The table below lists the density and volume per atom of 7 crystals that contain strontium, as calculated with PBEsol in SIESTA 5.4.2.

```
crystal	structure	density (g/cm³)	volume per atom (Å³)
SrZr2PbO6	P4/mmm	6.736	14.131
Sr4MgCdSi4O14	P-4	4.029	14.142
BaSrHf2O6	Imm2	8.071	13.947
Sr2FeH6	Fm-3m	3.966	11.032
SrCdSi3	I4mm	4.516	20.907
SrAg2Au3	Cmmm	11.806	20.963
SrAg4Au	P-6m2	9.453	20.963
```

The 3 crystals that contain oxygen have a mean volume per atom of 14.073 Å³, the others one of 18.466 Å³. Crystals with a higher density mostly have a larger volume per atom as well. Compare BaSrHf2O6 with Sr4MgCdSi4O14. The density of BaSrHf2O6 is 8.071 g/cm³, that of Sr4MgCdSi4O14 4.029 g/cm³, and yet the volume per atom of BaSrHf2O6 (13.947 Å³) is smaller than that of Sr4MgCdSi4O14 (14.142 Å³). To obtain the density, divide the mean atomic mass in u by the volume per atom in Å³, then multiply by 1.6605 to convert to g/cm³.